### Crystals with the wurtzite structure, calculated elastic constant C13, lattice parameter c and Young's modulus

Calculated values (MACE-MPA-0+D3(BJ), MACE) of the elastic constant C13, lattice parameter c and Young's modulus for 7 crystals with the wurtzite structure follow.

```
crystal  C13 (GPa)   c (Å)  Young's modulus (GPa)
AgCl          35.4  6.9100                      1
BAs           96.4  5.6069                    210
GaP           45.0  6.3411                    105
GaAs          41.0  6.5986                     90
AlAs          57.8  6.6057                     88
LiCl          19.1  6.1897                     20
InAs          32.8  7.1085                     59
```

On the whole, sorting by Young's modulus also sorts by elastic constant C13, with some departures. The tendency fails for GaP and AlAs. Although GaP has the higher Young's modulus (105 GPa against 88 GPa), its elastic constant C13 is lower (45.0 GPa against 57.8 GPa). The series BAs 96.4 GPa, AlAs 57.8 GPa, GaAs 41.0 GPa, InAs 32.8 GPa changes one element down a group, and each step gives a fall in elastic constant C13.